For 6 crystals of space group Fmm2 that contain sulfur, the density, lattice parameter a and band gap were determined by calculation. The method was PBE and the code was Quantum ESPRESSO.

```
crystal	density (g/cm³)	a (Å)	band gap (eV)
ZnCd3Se2S2	4.941	8.38	0.8
Zn3CdSe2S2	4.750	8.05	1.2
Cs2Sr8Si3S5	3.346	12.12	0.0
Rb2Sr8Si3S5	3.219	12.18	0.0
K2Sr8Si3S5	3.104	12.18	0.0
Na3PSe2S2	2.811	9.76	1.6
```

A larger band gap is, for the most part, accompanied by a smaller lattice parameter a. Na3PSe2S2 and ZnCd3Se2S2 run counter to this tendency. The band gap of Na3PSe2S2 (1.6 eV) exceeds that of ZnCd3Se2S2 (0.8 eV), whereas the lattice parameter a of Na3PSe2S2 (9.76 Å) is larger than that of ZnCd3Se2S2 (8.38 Å). The mean band gap is 1.2 eV for the 3 crystals that contain selenium and 0.0 eV for all others. With PBE, volumes are typically overestimated by a small margin, leading to slightly low densities. The synthesisability of all these crystals cannot be assessed from such calculations, and certain of them are known only as hypothetical structures.